**Calculated values of mean nearest-neighbour distance and net spin moment per atom for crystals of three elements**

Using the unnamed code with r2SCAN, the mean nearest-neighbour distance and net spin moment per atom were calculated for 13 crystals of three elements, and the table below presents them side by side.

```
crystal,structure,mean nearest-neighbour distance (Å),net moment per atom (μB)
K2IrF6,P-3m1,2.134,0.11
SrFeO3,cubic perovskite,2.073,0.78
FeBO3,R-3c,1.509,1.00
NbCo4Mo,C2/m,2.542,0.86
ZrCoF6,Fm-3m,2.012,0.38
Ir3WO8,Immm,1.961,0.10
Fe2Co3Au3,P4mm,2.526,1.48
Gd2CuO4,I4/mmm,2.130,2.00
NbRuO4,I-4m2,1.997,0.17
CrAgO2,C2/m,2.018,0.00
Ti2CoW,P4/mmm,2.651,0.08
VSbO4,I-4m2,1.986,0.33
Ca2Co2O5,Pbam,1.974,0.55
```

The net spin moment per atom ranges from 0.00 μB for CrAgO2 up to 2.00 μB for Gd2CuO4, so these two crystals mark the smallest and the largest net spin moment per atom in the table. Knowing the net spin moment per atom of a crystal in this table tells us little about its mean nearest-neighbour distance, since the two are not related in any evident way. Among the crystals in the table, 3 contain iron. Their mean net spin moment per atom is 1.09 μB, whereas the mean for the others is 0.46 μB.